This table collects the lattice parameter a and elastic constant C13 of 12 crystals of space group P-6m2 that contain nitrogen. Each value was calculated in SevenNet with SevenNet-l3i5.

| crystal | a (Å) | C13 (GPa) |
|---|---|---|
| La2ZrS2N2 | 3.73 | 54.03 |
| Sc2NiGeN4 | 3.35 | 115.95 |
| Zr2Ta3NbN6 | 3.05 | 195.19 |
| HfCrN2 | 3.04 | 56.39 |
| Hf2Ta3NbN6 | 3.04 | 201.63 |
| TiNb2CN2 | 3.00 | 122.76 |
| Ti2Ta3NbN6 | 2.98 | 162.62 |
| TaVN2 | 2.98 | 247.95 |
| Ta2Nb3N5 | 2.96 | 152.49 |
| Ta2MoN3 | 2.95 | 148.15 |
| HfWN2 | 2.92 | 285.82 |
| W2MoN3 | 2.87 | 282.67 |

The elastic constant C13 and the lattice parameter a tend to move in opposite directions: where the elastic constant C13 is higher, the lattice parameter a is mostly smaller. The trend does not hold for Hf2Ta3NbN6 and Ta2MoN3. Although the elastic constant C13 of Hf2Ta3NbN6 is higher, at 201.63 GPa compared with 148.15 GPa, its lattice parameter a is larger: 3.04 Å against 2.95 Å. The highest elastic constant C13 in the table belongs to HfWN2 (285.82 GPa), the lowest to La2ZrS2N2 (54.03 GPa). Along Ti2Ta3NbN6 162.62 GPa, Zr2Ta3NbN6 195.19 GPa, Hf2Ta3NbN6 201.63 GPa, where only one element changes down its group, the elastic constant C13 increases throughout.